The following table reports the formation energy, bulk modulus and Young's modulus of 15 crystals that contain phosphorus. All values were computed at the PBE level with the unnamed plane-wave code.

```
crystal               formation energy (eV/atom)  bulk modulus (GPa)  Young's modulus (GPa)
RbPH2O4 (P2_1/c)                         -1.8273               22.06                     26
Sr4Sn2BiSbP4 (I4mm)                      -0.7220               42.27                     56
Ga4Sb2AsP (Pm)                           -0.2281               53.97                     85
AlGa2In3As3P3 (P31c)                     -0.2778               56.36                     80
BPO4 (I-4)                               -2.2824               58.52                    135
Ga2InAs2P (P3m1)                         -0.2919               58.88                     88
Al2GaAs2P (Cm)                           -0.4806               70.19                    107
Al2GaAsP2 (Imm2)                         -0.5241               75.46                    113
Ga4P3N (R3m)                             -0.2607               85.35                    113
TaPO5 (P4/nmm)                           -2.5514              119.43                    167
InBPN (P3m1)                             -0.1105              125.22                    184
GaBPN (P3m1)                             -0.3903              155.71                    280
ZrCoP2 (P4/nmm)                          -0.9755              159.98                    217
Sc5PN4 (R-3m)                            -1.7431              169.29                    273
NbCrW2P2 (P4mm)                          -0.2710              185.17                    301
```

Among the crystals considered, InBPN has the highest formation energy (-0.1105 eV/atom) and TaPO5 the lowest (-2.5514 eV/atom). A comparison of the formation energy with the bulk modulus reveals no clear trend for the crystals listed. Separating the 3 crystals that contain oxygen from the others gives mean values of the formation energy of -2.2204 eV/atom and -0.5230 eV/atom, respectively.

Whether each of these crystals can actually be prepared lies outside the scope of such calculations, and several of them are known only as hypothetical structures.